For 7 films that contain fluorine, the minimum direct gap, electron affinity and surface energy shown below come from calculations with LDA, run in VASP.

| crystal | crystal structure | film | minimum direct gap (eV) | electron affinity (eV) | surface energy (J/m²) |
|---|---|---|---|---|---|
| ZnHgF4(100) | Cmmm | 7.0 Å | 1.671 | 6.872 | 0.4 |
| CdF2(110) | fluorite | 9.4 Å | 3.096 | 4.723 | 0.8 |
| ZnCdPF(11-20) | P-6m2 | 4.0 Å | 2.372 | 4.223 | 0.4 |
| RbGaF4(100) | I-4m2 | 11.1 Å | 5.004 | 3.882 | 0.1 |
| PbClF(100) | P4/nmm | 6.0 Å | 3.332 | 3.218 | 0.5 |
| Sr2CaF6(11-20) | P-3m1 | 3.9 Å | 6.027 | 1.380 | 0.6 |
| SrF2(110) | fluorite | 10.0 Å | 5.693 | 1.065 | 0.7 |

Where the electron affinity is larger, the minimum direct gap is mostly smaller. CdF2(110) and ZnCdPF(11-20) go against this tendency. CdF2(110) has the larger electron affinity (4.723 eV against 4.223 eV), yet its minimum direct gap is larger than that of ZnCdPF(11-20): 3.096 eV compared with 2.372 eV. Looking at electron affinity alone, ZnHgF4(100) leads with 6.872 eV, and SrF2(110) trails with 1.065 eV.